# Effective electron mass and effective hole mass of crystals that contain gallium

For 13 crystals that contain gallium, effective electron mass and effective hole mass were computed using rev-vdW-DF2 in VASP 6.6.1, and the results are collected below. Mean atomic mass follows from the chemical formula alone and is given for comparison.

| crystal | structure | electron mass (mₑ) | hole mass (mₑ) | mean atomic mass (u) |
|---|---|---|---|---|
| Ga4In4Se7S | Pm | 0.078 | 0.1 | 82.7 |
| Ga2InSe3 | Cm | 0.073 | 0.1 | 81.9 |
| Ga4TeSe3 | P6_3mc | 0.077 | 0.1 | 80.4 |
| Ga3InSe4 | Cm | 0.081 | 0.1 | 80.0 |
| GaIn3Se2S2 | R3m | 0.104 | 0.3 | 79.5 |
| Ga7InSe8 | Cm | 0.089 | 0.2 | 77.2 |
| GaInSeS | R3m | 0.107 | 0.2 | 73.9 |
| Ga3In5S8 | Cm | 0.152 | 0.3 | 65.0 |
| AlGa2N3 | Cmcm | 0.211 | 0.4 | 34.7 |
| Al3Ga5N8 | Pmm2 | 0.224 | 0.4 | 33.9 |
| Ga2BN3 | Amm2 | 0.418 | 2.8 | 32.0 |
| Ga2B2PN3 | Pmm2 | 0.584 | 1.1 | 29.3 |
| GaB3P2N2 | Cm | 0.449 | 0.4 | 24.0 |

The effective electron mass mostly runs against the mean atomic mass here, with some exceptions. Ga4In4Se7S and Ga2InSe3 go against this: Ga4In4Se7S has the higher mean atomic mass (82.7 u against 81.9 u), yet its effective electron mass is larger, 0.078 mₑ against 0.073 mₑ. Of all entries, Ga2B2PN3 has the largest effective electron mass (0.584 mₑ) and Ga2InSe3 the smallest (0.073 mₑ).